Crystals of space group Cmcm that contain oxygen: calculated band gaps

Calculated values only: band gaps of 12 crystals of space group Cmcm that contain oxygen, obtained with VASP at the LDA level. All calculations start from structures relaxed with PBEsol. The column for mean atomic mass is taken from the formula of each crystal.

```
crystal   band gap (eV)  mean atomic mass (u)
AgNbO3            0.861                 49.75
NaICl2O2          2.811                 42.13
Cs2PbO3           1.561                 86.84
Hf3N2O3           3.175                 76.44
NaH2IO2           2.316                 30.65
SrRuO3            0.000                 47.34
Ge3N2O3           1.828                 36.74
NaIBr2O2          1.929                 56.95
RbAuO2            1.463                 78.61
K2PbO3            1.088                 55.57
NaIO2F2           4.089                 36.65
FeSeO4            0.000                 33.14
```

No clear relation between mean atomic mass and band gap shows up in this table. Mean band gap: 2.786 eV for the 4 crystals that contain sodium, 1.247 eV for all others. The mean atomic mass hardly separates Ge3N2O3 (36.74 u) from NaIO2F2 (36.65 u), yet the band gap does: 1.828 eV against 4.089 eV.

Band gaps calculated with LDA are usually smaller than measured ones.